## Table of Poisson's ratio, formation energy, shear modulus and Debye temperature for crystals that contain oxygen

The table lists the Poisson's ratio, formation energy, shear modulus and Debye temperature of 12 crystals that contain oxygen, calculated with MACE-MPA-0 in MACE.

```
crystal             Poisson's ratio  formation energy (eV/atom)  shear modulus (GPa)  elastic Debye temperature (K)
GaCd2AgO4 (Ama2)               0.41                       -1.19                   17                            223
Sr2ZrHfO6 (Pmm2)               0.31                       -3.44                   60                            426
LaTi2AgO6 (P4/mmm)             0.31                       -2.87                   82                            537
NaAuO (Cmme)                   0.43                       -0.82                    5                            112
Ba2CaNb3O9 (Cmmm)              0.34                       -2.87                   59                            441
Hf2TiNbO8 (I-4m2)              0.37                       -3.18                   72                            452
Y2TiSiO7 (Cm)                  0.34                       -3.43                   39                            439
La8SeS7O4 (P1)                 0.31                       -2.73                   31                            283
LuNbSiGeO8 (I-4m2)             0.32                       -2.77                   81                            545
MgTeO (R3)                     0.41                       -1.36                   11                            185
MgZn5O6 (R3)                   0.36                       -1.77                   41                            413
Ti2SiGeO8 (C2)                 0.25                       -2.76                   10                            259
```

As a rule, though not always, a higher Debye temperature comes with a lower formation energy. LuNbSiGeO8 does not follow this pattern: its Debye temperature is higher than that of Sr2ZrHfO6 (545 K against 426 K), yet its formation energy is higher (-2.77 eV/atom against -3.44 eV/atom).